### Computed band gaps in crystals of space group I4_1/a

For this exercise I calculated the band gaps of 8 crystals of space group I4_1/a with HSE06@PBE, running GPAW 26.7.0, and collected the results in the table below. Before these calculations, I relaxed the crystal structures with a different method, LDA. Only the mean atomic mass is not a calculated result here. The formula determines it.

| crystal | band gap (eV) | mean atomic mass (u) |
|---|---|---|
| SrAu2Se4 | 1.0 | 113.9 |
| BaAu2Se4 | 1.0 | 121.0 |
| SrAu2S4 | 1.7 | 87.1 |
| SrAu2O4 | 3.4 | 77.9 |
| NaIO4 | 4.0 | 35.6 |
| WPbO4 | 4.1 | 75.8 |
| CaMoO4 | 5.2 | 33.3 |
| ZrHfO4 | 6.2 | 55.6 |

A higher mean atomic mass tends to come with a smaller band gap here, although the pattern is not strict. Compare WPbO4 with NaIO4: with mean atomic mass values of 75.8 u and 35.6 u, the mean atomic mass of WPbO4 is higher. Its band gap, however, is larger, at 4.1 eV against 4.0 eV. If I take only the 5 crystals that contain oxygen, the mean band gap is 4.6 eV. Without them it is 1.2 eV. Moving one element down its group gives SrAu2O4 3.4 eV, SrAu2S4 1.7 eV, SrAu2Se4 1.0 eV. The band gap decreases throughout.